## Defect formation energy and maximum shift of a host atom across point defects in crystals that contain gallium

For 9 point defects in crystals that contain gallium, the defect formation energy and maximum shift of a host atom below were calculated with PBE in VASP.

```
crystal    crystal structure                                                                       defect  defect formation energy (eV)  max. shift of a host atom (Å)
Ga5As3P2               I-4m2                                   As vacancy (site 1 of 2), cell of 29 atoms                         3.098                           0.68
AlGa5N6                 P31m                                            Al interstitial, cell of 37 atoms                         6.758                           1.18
AlGa2N3               P6_3mc                          N vacancy (next to 3 Al and 1 Ga), cell of 35 atoms                         5.237                           0.15
GaAlSb2                  R3m                                          Ga-on-Al antisite, cell of 28 atoms                         0.012                           0.00
AlGaF6                   R-3                                             F interstitial, cell of 33 atoms                         1.585                           0.20
GaInSbP                 Pmm2  P-on-Sb antisite, −1.6% biaxial strain in the (001) plane, cell of 32 atoms                        -0.516                           0.21
Al2GaAs2P               Imm2                                                 Ga vacancy, cell of 29 atoms                         4.107                           0.15
Ga3InP4                  R3m                                             H interstitial, cell of 33 atoms                         1.816                           0.65
AlGaIn2N4                 Pm                            Al-on-In antisite (site 2 of 2), cell of 32 atoms                        -3.013                           0.24
```

The largest maximum shift of a host atom belongs to the Al interstitial in AlGa5N6, the smallest to the Ga-on-Al antisite in GaAlSb2. The maximum shift of a host atom does not follow the defect formation energy in any clear way here.

The defects are neutral, and their energies are for atoms exchanged with the pure elements.